Each row gives ionisation energy, band gap and electron affinity for one of 11 films with (001) faces. The numbers were calculated with RPBE, using VASP. The geometries come from an earlier relaxation with PBE.

```
crystal	crystal structure	film	ionisation energy (eV)	band gap (eV)	electron affinity (eV)
SiGeO4(001)	P2/c	4.7 Å	7.732	3.619	4.11
KClO4(001)	–	7 Å, O at the surface	7.346	5.484	1.86
BiAsO4(001)	I4_1/a	5.9 Å	7.165	2.573	4.59
SrMoO4(001)	I4_1/a	12.2 Å	7.045	3.651	3.39
KSClO3(001)	–	7 Å, S at the surface	6.000	2.193	3.81
HfTiO4(001)	P2/c	10.3 Å	5.936	2.248	3.69
SnF2(001)	P4_12_12	15.0 Å	5.673	3.139	2.53
AgCl(001)	rock salt	11.2 Å	5.487	1.280	4.21
SrMgO2(001)	Pnma	17.1 Å	5.397	2.766	2.63
Ge(001)	diamond	13.0 Å, H-capped	4.566	0.717	3.85
PbTe(001)	rock salt	13.1 Å	4.543	1.204	3.34
```

Where the ionisation energy is higher, the band gap is usually larger too. KSClO3(001) breaks the pattern when set beside SrMgO2(001). Its ionisation energy is higher (6.000 eV against 5.397 eV). Its band gap, however, is smaller (2.193 eV against 2.766 eV). SiGeO4(001) has the highest ionisation energy here (7.732 eV). PbTe(001) has the lowest (4.543 eV).